# Point defects in crystals that contain tungsten: calculated distance to the site's neighbours and change in volume per atom

Using UPET with PET-MAD-S 1.6, we obtained the distance to the site's neighbours and change in volume per atom of 15 point defects in crystals that contain tungsten, listed below.

```
crystal  crystal structure                                           defect  mean distance to neighbours (Å)  change in volume (%)
WB3                   R-3m                                            25% V                           2.3019                 −1.77
TaWMoP3               Amm2                                          16.7% C                           2.3723                 −4.45
ReW3O12             P4/mmm                        H-doped, cell of 32 atoms                           1.9230                 −0.39
WB2               P6_3/mmc                                          4.17% O                           1.6730                  1.29
WSiC2                 P3m1                        P-doped, cell of 32 atoms                           2.1807                  3.37
TaW2                 P-3m1                       Nb-doped, cell of 27 atoms                           2.7874                  0.05
Ni4W                  I4/m                                         16.7% Mo                           2.5274                 −0.05
WMo3N4                P3m1                                          4.17% O                           2.2457                  0.12
WSi2C3                P3m1                        N-doped, cell of 48 atoms                           1.9083                 −0.48
W3Si5Ge               Fmm2                       As-doped, cell of 27 atoms                           2.6586                  0.89
W                      bcc                       Hf-doped, cell of 32 atoms                           2.7893                  0.82
NbW2Mo                P2/m  12.5% Hf, +1% biaxial strain in the (001) plane                           2.8083                  0.21
ZrWCO                  R3m                       Nb-doped, cell of 28 atoms                           2.2852                 −1.39
TaWN2                 Pmm2                                          16.7% O                           2.2436                  0.36
WMo7                 Im-3m                       Ta-doped, cell of 32 atoms                           2.7662                  0.25
```

In this set, the distance to the site's neighbours spans 1.6730 Å (WB2 with 4.17% O) to 2.8083 Å (NbW2Mo with 12.5% Hf). In this table, the distance to the site's neighbours and the change in volume per atom show no clear relation.